## Minimum direct gaps of crystals of three elements

The following table collects minimum direct gaps for 7 crystals of three elements. These are calculated values, obtained with HSE03 using VASP. Before these calculations, the structures had been relaxed with another method, r2SCAN. Unlike the other columns, the mean atomic mass does not come from the calculations but from the formula of each crystal.

| crystal | structure | mean atomic mass (u) | minimum direct gap (eV) |
|---|---|---|---|
| Na2PdI6 | I4/mmm | 101.5 | 0.969 |
| CuAsF4 | R-3m | 35.7 | 1.854 |
| YScO3 | Cm | 36.4 | 5.266 |
| TaAgO3 | R-3c | 67.4 | 3.157 |
| CsYSe2 | R-3m | 94.9 | 3.233 |
| TiGeO4 | P321 | 30.7 | 5.246 |
| TiSiO4 | Cmmm | 23.3 | 2.316 |

Among the crystals in the table, YScO3 has the largest minimum direct gap (5.266 eV), and Na2PdI6 has the smallest minimum direct gap (0.969 eV). If we compare the mean atomic mass with the minimum direct gap, no clear pattern appears in this set of crystals.

CuAsF4 and YScO3 have nearly the same mean atomic mass (35.7 u and 36.4 u), but clearly different minimum direct gaps: 1.854 eV and 5.266 eV. The 4 crystals that contain oxygen have a mean minimum direct gap of 3.996 eV, while the others average 2.019 eV.